Listed below are 8 crystals of space group Pm-3m together with their density of states near the Fermi level and net spin moment per atom. Each value comes from a calculation with PBEsol in the unnamed plane-wave code.

| crystal | DOS within 0.2 eV of the Fermi level (states/eV per atom) | net moment per atom (μB) |
|---|---|---|
| DyRh3C | 1.92 | 1.0 |
| Hf3VN4 | 0.45 | 0.2 |
| Mn4N | 0.95 | 0.3 |
| Mn3AlC | 0.73 | 0.7 |
| Fe4N | 1.15 | 1.5 |
| ErRh3C | 1.10 | 0.6 |
| Co4N | 1.32 | 1.2 |
| Cr4C3N | 0.91 | 0.6 |

The density of states near the Fermi level ranges from 0.45 states/eV per atom for Hf3VN4 to 1.92 states/eV per atom for DyRh3C. In most cases, a higher density of states near the Fermi level goes together with a larger net spin moment per atom. Comparing DyRh3C with Fe4N shows an exception. The density of states near the Fermi level of DyRh3C is higher (1.92 states/eV per atom against 1.15 states/eV per atom), while its net spin moment per atom is smaller (1.0 μB against 1.5 μB). The same departure from the tendency is seen for Mn4N relative to Mn3AlC. Mn4N has a higher density of states near the Fermi level, 0.95 states/eV per atom as opposed to 0.73 states/eV per atom. Its net spin moment per atom is nevertheless smaller, at 0.3 μB compared with 0.7 μB for Mn3AlC.